Listed below are the bulk modulus, Young's modulus and formation energy of 8 crystals of space group Pmmm. All values were obtained from MACE-MPA-0 calculations in MACE.

```json
[
  {"crystal": "Ni2PdPt", "bulk modulus (GPa)": 199, "Young's modulus (GPa)": 213.0, "formation energy (eV/atom)": -0.040},
  {"crystal": "Al7Cu4Ru", "bulk modulus (GPa)": 106, "Young's modulus (GPa)": 132.5, "formation energy (eV/atom)": -0.149},
  {"crystal": "AlAuPt10P2", "bulk modulus (GPa)": 217, "Young's modulus (GPa)": 157.2, "formation energy (eV/atom)": -0.408},
  {"crystal": "Zr4Al3Ga", "bulk modulus (GPa)": 108, "Young's modulus (GPa)": 143.0, "formation energy (eV/atom)": -0.465},
  {"crystal": "ScCrB4", "bulk modulus (GPa)": 245, "Young's modulus (GPa)": 487.5, "formation energy (eV/atom)": -0.628},
  {"crystal": "Ba3SrBiSb", "bulk modulus (GPa)": 22, "Young's modulus (GPa)": 31.5, "formation energy (eV/atom)": -0.817},
  {"crystal": "TiTaNb2O8", "bulk modulus (GPa)": 210, "Young's modulus (GPa)": 197.2, "formation energy (eV/atom)": -2.788},
  {"crystal": "ZrHfSiSnO8", "bulk modulus (GPa)": 208, "Young's modulus (GPa)": 241.7, "formation energy (eV/atom)": -2.794}
]
```

Within this table, the Young's modulus cannot be inferred from the formation energy. The two show no clear trend. Of the crystals in the table, Ni2PdPt has the highest formation energy (-0.040 eV/atom) and ZrHfSiSnO8 the lowest formation energy (-2.794 eV/atom). A mean formation energy of -0.341 eV/atom is found for the 3 crystals that contain aluminium, and one of -1.413 eV/atom for the rest.